# A table of bulk modulus, density, Young's modulus and Poisson's ratio for crystals of space group F-43m

The table below lists 17 crystals of space group F-43m with their bulk modulus, density, Young's modulus and Poisson's ratio, all of them calculated with PET-OMAD-S in UPET 0.3.1.

| crystal | bulk modulus (GPa) | density (g/cm³) | Young's modulus (GPa) | Poisson's ratio |
|---|---|---|---|---|
| VAlRe2 | 257 | 13.39 | 188.7 | 0.38 |
| TaAlAgRu | 189 | 11.23 | 64.1 | 0.44 |
| NbRuMo2 | 249 | 10.44 | 233.0 | 0.34 |
| LiGaInPt | 103 | 10.18 | 52.3 | 0.41 |
| HfAl2Ru | 152 | 8.86 | 83.5 | 0.41 |
| NbAlAgRu | 176 | 8.83 | 47.6 | 0.45 |
| Li2CdIr | 87 | 8.79 | 44.7 | 0.41 |
| Li2CdPt | 74 | 8.56 | 35.2 | 0.42 |
| Li2InCd | 41 | 5.44 | 53.9 | 0.28 |
| In2AsP | 59 | 5.20 | 72.9 | 0.29 |
| Si7PbC8 | 195 | 4.63 | 333.3 | 0.21 |
| Li2AlPd | 71 | 4.45 | 79.9 | 0.31 |
| MgZnAl4O8 | 190 | 4.06 | 262.6 | 0.27 |
| Si7SnC8 | 201 | 3.88 | 353.0 | 0.21 |
| Si7GeC8 | 208 | 3.60 | 399.9 | 0.18 |
| Li2MgCd | 32 | 3.35 | 38.7 | 0.30 |
| TiSiO4 | 112 | 1.88 | 67.8 | 0.40 |

If you run down the column, NbAlAgRu has the highest Poisson's ratio at 0.45, and Si7GeC8 has the lowest at 0.18. On the whole, the higher the Young's modulus, the lower the Poisson's ratio, as a rule rather than without fail. The tendency does not hold for every pair. HfAl2Ru has the higher Young's modulus (83.5 GPa against 38.7 GPa for Li2MgCd), yet its Poisson's ratio of 0.41 is higher than that of Li2MgCd, at 0.30.